Table of mean nearest-neighbour distance, effective hole mass and band gap for single layers that contain bromine

For this exercise we computed the mean nearest-neighbour distance, effective hole mass and band gap of 7 single layers that contain bromine with LDA, using CP2K 2026.2, and collected the results in the following table.

```
crystal     mean nearest-neighbour distance (Å)  hole mass (mₑ)  band gap (eV)
Cr2I2Br3Cl                                2.459           6.198            1.3
CdBr2                                     2.757           0.760            3.3
Ti2BrN2Cl                                 2.145           0.169            0.5
Cr2Br3Cl3                                 2.363           3.070            1.5
ZnCdBr2Cl2                                2.520           0.806            3.5
Cr2IBr3Cl2                                2.409           3.626            1.3
InBr3                                     2.669           0.854            3.0
```

As a rule, though not without exceptions, the crystals whose band gap is larger are also those whose mean nearest-neighbour distance is larger. Not every pair follows the trend. Compare Cr2Br3Cl3 and Cr2I2Br3Cl: the band gap is 1.5 eV for Cr2Br3Cl3 and 1.3 eV for Cr2I2Br3Cl, while the mean nearest-neighbour distance is 2.363 Å and 2.459 Å, so here the mean nearest-neighbour distance is smaller for the crystal whose band gap is larger.

Grouping the crystals gives the following means for the band gap: 1.4 eV for the 3 that contain chromium, and 2.6 eV for the remainder. The band gap ranges from 0.5 eV for Ti2BrN2Cl up to 3.5 eV for ZnCdBr2Cl2.